We computed longitudinal speed of sound, mean nearest-neighbour distance and shear modulus with PET-MAD-S 1.6 in UPET 0.3.1 for 15 crystals that contain bismuth, and the table gives the results.

<table>
<tr><th>crystal</th><th>structure</th><th>longitudinal speed of sound (km/s)</th><th>mean nearest-neighbour distance (Å)</th><th>shear modulus (GPa)</th></tr>
<tr><td>TiWBi2O8</td><td>C2</td><td>4.560</td><td>1.93</td><td>46.77</td></tr>
<tr><td>Al4Bi3As</td><td>P-4m2</td><td>3.958</td><td>2.66</td><td>29.30</td></tr>
<tr><td>Ga4BiSb3</td><td>Pmm2</td><td>3.714</td><td>2.67</td><td>27.52</td></tr>
<tr><td>Ca2Bi</td><td>I4/mmm</td><td>3.637</td><td>3.27</td><td>24.93</td></tr>
<tr><td>Sr2BiH</td><td>P4/mmm</td><td>3.547</td><td>2.85</td><td>25.01</td></tr>
<tr><td>LaOs4Bi12</td><td>Im-3</td><td>3.350</td><td>2.78</td><td>42.16</td></tr>
<tr><td>La2Pd2Bi</td><td>P4/mbm</td><td>3.251</td><td>2.93</td><td>24.63</td></tr>
<tr><td>Ba2Ag2BiSb</td><td>P-6m2</td><td>3.249</td><td>3.11</td><td>26.82</td></tr>
<tr><td>ZnSiBi2</td><td>P3m1</td><td>3.135</td><td>2.69</td><td>18.81</td></tr>
<tr><td>In3Ag3BiSb</td><td>Pm</td><td>2.803</td><td>2.84</td><td>11.34</td></tr>
<tr><td>CaHgBi</td><td>half-Heusler</td><td>2.540</td><td>3.10</td><td>2.56</td></tr>
<tr><td>Cs3BiAs2F18</td><td>P-3</td><td>2.479</td><td>1.99</td><td>8.08</td></tr>
<tr><td>LiBiBr6</td><td>R-3</td><td>2.000</td><td>2.72</td><td>3.56</td></tr>
<tr><td>Bi4SeS3I4</td><td>Pm</td><td>1.969</td><td>2.82</td><td>7.40</td></tr>
<tr><td>PtBi2</td><td>I4/mmm</td><td>1.942</td><td>2.97</td><td>5.19</td></tr>
</table>

If you compare crystals two at a time, the one with the higher longitudinal speed of sound mostly also has the higher shear modulus. The tendency does not hold for CaHgBi compared with Bi4SeS3I4. Although the longitudinal speed of sound of CaHgBi is higher, at 2.540 km/s against 1.969 km/s, its shear modulus of 2.56 GPa is lower than the 7.40 GPa of Bi4SeS3I4. These calculations say nothing about whether every crystal here can actually be made. Some are known only on paper.